# The lattice parameter c and mean nearest-neighbour distance of crystals of space group I-42m that contain selenium

The lattice parameter c and mean nearest-neighbour distance of 10 crystals of space group I-42m that contain selenium were computed with PBE. The unnamed code was used for all runs, and the table shows the results.

| crystal | c (Å) | mean nearest-neighbour distance (Å) |
|---|---|---|
| ZrHf2SnSe8 | 13.75 | 2.6488 |
| Zr3HfSe8 | 13.54 | 2.6563 |
| CdAg2GeSe4 | 12.24 | 2.5199 |
| CdAu2GeSe4 | 11.95 | 2.5301 |
| Li2CdGeSe4 | 11.71 | 2.4720 |
| Zn2InCuSe4 | 11.63 | 2.4760 |
| Cu2HgSnSe4 | 11.62 | 2.4991 |
| Cu2ZnSnSe4 | 11.52 | 2.4642 |
| Cu3SbSe4 | 11.40 | 2.4512 |
| CdCu2GeSe4 | 11.24 | 2.4667 |

The largest lattice parameter c belongs to ZrHf2SnSe8, at 13.75 Å. The smallest belongs to CdCu2GeSe4, at 11.24 Å. The lattice parameter c and the mean nearest-neighbour distance tend to rise together. A larger lattice parameter c usually comes with a larger mean nearest-neighbour distance.

Li2CdGeSe4 and Cu2HgSnSe4 break the tendency. With 11.71 Å, Li2CdGeSe4 has a larger lattice parameter c than Cu2HgSnSe4, which has 11.62 Å. Yet the mean nearest-neighbour distance of Li2CdGeSe4, 2.4720 Å, is smaller than that of Cu2HgSnSe4, 2.4991 Å. The 5 crystals that contain copper have a mean lattice parameter c of 11.48 Å. The others have a mean of 12.64 Å.